The table below lists the volume per atom and formation energy of 9 crystals that contain germanium, calculated with PBEsol in VASP. Note on the mean atomic mass: it follows from the composition and is not an output of the calculations.

| crystal | volume per atom (Å³) | formation energy (eV/atom) | mean atomic mass (u) |
|---|---|---|---|
| GeSnPb2 (R3m) | 34.558 | 0.25 | 151.44 |
| Mn8Co4Si3Ge (P-43m) | 10.820 | -0.37 | 52.01 |
| Hf2GeO6 (C222) | 21.683 | -2.77 | 58.40 |
| YAl2SiGe (P3m1) | 19.962 | -0.43 | 48.72 |
| V7GeSnC7 (P3m1) | 12.284 | 0.21 | 39.50 |
| TaGe2 (I4/mmm) | 15.886 | -0.27 | 108.74 |
| Zr2SiGeO8 (Pmmm) | 10.898 | -2.69 | 34.26 |
| Zr2V2SiGe (P4mm) | 16.198 | -0.77 | 64.17 |
| Ge4Te3Se (Pm) | 25.379 | -0.12 | 94.04 |

At 34.558 Å³, the volume per atom of GeSnPb2 is the largest in the set. At the other end, Mn8Co4Si3Ge has a volume per atom of 10.820 Å³. On the whole, the volume per atom tends to rise with the mean atomic mass.

TaGe2 and Hf2GeO6 go against this tendency. TaGe2 has the higher mean atomic mass (108.74 u against 58.40 u), yet its volume per atom is smaller (15.886 Å³ against 21.683 Å³). For the 4 entries that contain silicon, the mean volume per atom comes to 14.470 Å³. For all other entries it is 21.958 Å³.